Computed change in volume per atom and distance to the site's neighbours of selected point defects in crystals that contain arsenic

Listed below are the calculated change in volume per atom and distance to the site's neighbours of 13 point defects in crystals that contain arsenic. The calculations were done with PBE in VASP.

```
crystal       crystal structure                                                              defect  change in volume (%)  mean distance to neighbours (Å)
AlInAsP                    P3m1                                           C-doped, cell of 36 atoms                -3.316                           2.1567
Ga3SbAs2                   P3m1                                          Si-doped, cell of 36 atoms                -1.849                           2.4091
SrCo2As2                 I4/mmm                                                              10% Si                -0.918                           2.2540
In3SbAs2                     Cm                                                            16.7% Cd                -0.885                           2.7255
Al2In2SbAs2P                 Pm                                                            12.5% Si                -0.246                           2.5555
AlAs                zinc blende                                                            6.25% Zn                -0.072                           2.4776
AlGaSbAs                    R3m  Se-doped, +2% biaxial strain in the (0001) plane, cell of 28 atoms                 0.503                           2.6740
In4As3P                   P-43m                                          Ge-doped, cell of 32 atoms                 0.781                           2.6499
In4SbAsP2                   R3m                                                            6.25% Sn                 0.816                           2.7229
Al2GaIn2As5                 R3m                                          Se-doped, cell of 30 atoms                 1.235                           2.6864
SrMg2As2                  P-3m1  Sb-doped, −3% biaxial strain in the (0001) plane, cell of 30 atoms                 2.119                           2.8879
Ga2In3As5                 I-4m2                                                              10% Te                 4.162                           2.9069
LiGaAsI                     R3m                                                              25% Cd                 6.212                           2.8484
```

Looking down the table, one sees that the change in volume per atom mostly follows the distance to the site's neighbours: crystals with a larger distance to the site's neighbours usually have a larger change in volume per atom. A comparison of In3SbAs2 with 16.7% Cd with Ge-doped In4As3P runs against this tendency: In3SbAs2 with 16.7% Cd has a larger distance to the site's neighbours (2.7255 Å against 2.6499 Å), and yet its change in volume per atom, -0.885 %, is smaller than the 0.781 % of Ge-doped In4As3P. Averaged over the 5 crystals that contain gallium, the change in volume per atom is 2.053 %. For the others, the mean is -0.215 %. Among the crystals in the table, LiGaAsI with 25% Cd has the largest change in volume per atom (6.212 %) and C-doped AlInAsP has the smallest change in volume per atom (-3.316 %).